# The minimum direct gaps of selected crystals that contain gallium, as calculated

For 8 crystals that contain gallium, we report the minimum direct gaps as obtained from calculations with MS2, run in GPAW. Structural relaxation was done in a separate, earlier step with LDA, and the values here were computed on the resulting structures. Unlike the other columns, the mean atomic mass is not calculated in these runs. It is derived from the formula alone.

| crystal | minimum direct gap (eV) | mean atomic mass (u) |
|---|---|---|
| Ga3AsP2 (I-4m2) | 1.8 | 57.67 |
| Al2GaInS6 (Cm) | 2.8 | 43.09 |
| Ga3InO6 (R3) | 2.7 | 42.00 |
| Al2GaInSe6 (Cm) | 1.8 | 71.23 |
| Ga2InAs3 (Imm2) | 0.6 | 79.84 |
| Al2GaInO6 (Cm) | 3.2 | 33.45 |
| Lu2ScGaO6 (P-6m2) | 3.3 | 56.06 |
| Lu2ScGaSe6 (P-6m2) | 0.2 | 93.84 |

The minimum direct gap ranges from 0.2 eV for Lu2ScGaSe6 up to 3.3 eV for Lu2ScGaO6. Across the table, crystals with a larger minimum direct gap tend to have a lower mean atomic mass, although the trend is not strict.

An example that runs the other way is Lu2ScGaO6, whose minimum direct gap of 3.3 eV is larger than the 2.7 eV of Ga3InO6, while its mean atomic mass, 56.06 u, is higher than the 42.00 u found for Ga3InO6. The minimum direct gap decreases throughout the series Al2GaInO6 3.2 eV, Al2GaInS6 2.8 eV, Al2GaInSe6 1.8 eV, in which only one element changes, going down its group.